## Formation energy and mean nearest-neighbour distance for a set of crystals that contain zinc

For 9 crystals that contain zinc, we calculated the formation energy and mean nearest-neighbour distance with PET-OMat-S, using UPET. The results are collected in the table. You do not need a calculation for the mean atomic mass: it is determined by the formula alone.

```
crystal               formation energy (eV/atom)  mean atomic mass (u)  mean nearest-neighbour distance (Å)
ZrZn4Si2GeN8 (P1)                         -0.672                    37                               1.8685
ZnBi (Pbca)                                0.130                   137                               2.7552
Zn3Ge2 (P4/mbm)                            0.208                    68                               2.6679
Zn2NiPt (Pmmm)                            -0.404                    96                               2.5922
Mg3Zn2BeCd2S8 (Cmm2)                      -1.007                    43                               2.3544
ZnCu2Ge (Heusler)                          0.095                    66                               2.6237
MgZn2S3 (Cc)                              -1.012                    42                               2.3739
Mg2ZnSe2S (Cmc2_1)                        -1.109                    51                               2.4429
Zn5HgTe4Se2 (P3m1)                        -0.460                   100                               2.6018
```

Crystals with a larger mean nearest-neighbour distance tend to have a higher mean atomic mass as well. Not every pair fits. Take Zn3Ge2 (mean nearest-neighbour distance 2.6679 Å, mean atomic mass 68 u) and Zn5HgTe4Se2 (mean nearest-neighbour distance 2.6018 Å, mean atomic mass 100 u): Zn3Ge2 has the larger mean nearest-neighbour distance, yet its mean atomic mass is lower. Comparing ZnCu2Ge with Zn2NiPt gives another case of this kind. Of the two, ZnCu2Ge has the larger mean nearest-neighbour distance (2.6237 Å, compared with 2.5922 Å), yet its mean atomic mass (66 u) is lower than that of Zn2NiPt (96 u). The largest mean nearest-neighbour distance in the table belongs to ZnBi and the smallest mean nearest-neighbour distance to ZrZn4Si2GeN8.